Calculated maximum zone-centre phonon frequency without LO shift and minimum optical phonon frequency of crystals of space group Cmmm

These are my PET-OMat-S results from UPET for 18 crystals of space group Cmmm, listing the maximum zone-centre phonon frequency without LO shift and minimum optical phonon frequency of each.

```
crystal      max. phonon at Γ, no LO shift (cm⁻¹)  min. optical phonon at Γ (cm⁻¹)
Sc2InBN4                                    680.1                           -620.0
HfTi2WO8                                    732.9                           -289.1
MgCuF4                                      500.9                           -202.0
TaNb3P4                                     384.1                           -158.8
Ge4SeS3                                     207.9                           -129.6
VRe3                                        259.6                            -74.2
CoAg                                        213.4                            -58.9
Cs2Pb2BrCl5                                 226.5                            -36.4
Y2AlGaPt8                                   340.5                             27.2
Al8Ni5Cu2Ru                                 379.5                             46.2
AlIn3Ni2                                    247.8                             70.2
TaAl6W                                      397.8                             76.1
Al2GaPtRu2                                  325.4                             95.6
MgW                                         286.9                            107.5
FeNi7                                       293.9                            139.4
TiSi                                        368.4                            143.7
CrCu5                                       255.2                            145.2
Mg3ZnO4                                     546.3                            146.5
```

The maximum zone-centre phonon frequency without LO shift tells you little about the minimum optical phonon frequency in this table. I don't see a consistent pattern. Of all the entries, Mg3ZnO4 comes out with the highest minimum optical phonon frequency (146.5 cm⁻¹), while the lowest minimum optical phonon frequency belongs to Sc2InBN4 (-620.0 cm⁻¹). Some frequencies in the table are negative. This is the usual way of writing imaginary frequencies, and their presence means the structure is not stable as given.